The rows hold 13 crystals that contain gold. Their Fermi velocity and density of states near the Fermi level are calculated values, obtained with revPBE in FLEUR. PBEsol was used for the relaxation that preceded these calculations. Unlike the other values, mean atomic mass is taken directly from the formula.

| crystal | structure | mean Fermi velocity (×10⁵ m/s) | mean atomic mass (u) | DOS within 0.2 eV of the Fermi level (states/eV per atom) |
|---|---|---|---|---|
| Al2Au | antifluorite | 10.892 | 83.64 | 0.303 |
| AlCu2Au | Pmmm | 9.494 | 87.76 | 0.308 |
| FeCoAuPd | Pmmm | 3.238 | 104.54 | 0.821 |
| Ga2Au | antifluorite | 11.185 | 112.14 | 0.306 |
| CoAgAu2 | C2/m | 3.058 | 140.19 | 0.892 |
| AlAu2 | I4/mmm | 11.645 | 140.31 | 0.236 |
| GaAgAu2 | F-43m | 9.190 | 142.88 | 0.355 |
| MnAu2 | I4/mmm | 8.259 | 149.63 | 0.310 |
| MgAu3 | Cu3Au type | 10.474 | 153.80 | 0.315 |
| AuSn | NiAs type | 11.529 | 157.84 | 0.326 |
| TlAuTe2 | I-4m2 | 6.455 | 164.14 | 0.498 |
| AgAu2Pt | F-43m | 9.158 | 174.22 | 0.320 |
| AuHg3 | Cu3Au type | 10.009 | 199.69 | 0.397 |

CoAgAu2 has the highest density of states near the Fermi level in the table, 0.892 states/eV per atom. AlAu2 has the lowest density of states near the Fermi level, 0.236 states/eV per atom. Sort the rows by density of states near the Fermi level, and the Fermi velocity mostly falls. Compare AuSn with AlCu2Au. The density of states near the Fermi level is 0.326 states/eV per atom for AuSn and 0.308 states/eV per atom for AlCu2Au. The Fermi velocity is 11.529 ×10⁵ m/s and 9.494 ×10⁵ m/s. So AuSn has the higher density of states near the Fermi level and yet the higher Fermi velocity.